## Computed volume per atom and lattice parameter c across crystals of space group Pnma that contain silicon

For 11 crystals of space group Pnma that contain silicon, the table gives the volume per atom and lattice parameter c. These are calculated values, obtained with LDA in GPAW. Keep in mind that the mean atomic mass is simply worked out from the formula and is not an output of the calculations.

```
crystal  volume per atom (Å³)  mean atomic mass (u)   c (Å)
ZrPtSi                 15.758                   105  7.4906
HfPtSi                 15.483                   134  7.4570
HfPdSi                 15.425                   104  7.4714
HfRuSi                 15.203                   103  7.1995
NbPtSi                 14.700                   105  7.3130
PtSi                   14.681                   112  5.8960
PdSi                   14.299                    67  6.0204
TiPtSi                 14.262                    90  7.2847
ScCoSi                 13.785                    44  6.6338
NiSi                   11.565                    43  5.4939
MgSiO3                  8.028                    20  4.7529
```

The lattice parameter c mostly follows the volume per atom. Crystals whose volume per atom is larger generally show a larger lattice parameter c. Compare PtSi with TiPtSi. The volume per atom is 14.681 Å³ for PtSi and 14.262 Å³ for TiPtSi, so PtSi has the larger volume per atom. Even so, its lattice parameter c is smaller: 5.8960 Å against 7.2847 Å. The 3 crystals that contain hafnium have a mean lattice parameter c of 7.3760 Å. The others average 6.3607 Å. The series TiPtSi 7.2847 Å, ZrPtSi 7.4906 Å, HfPtSi 7.4570 Å replaces one element by the next one down its group each time. The lattice parameter c does not change in one direction throughout.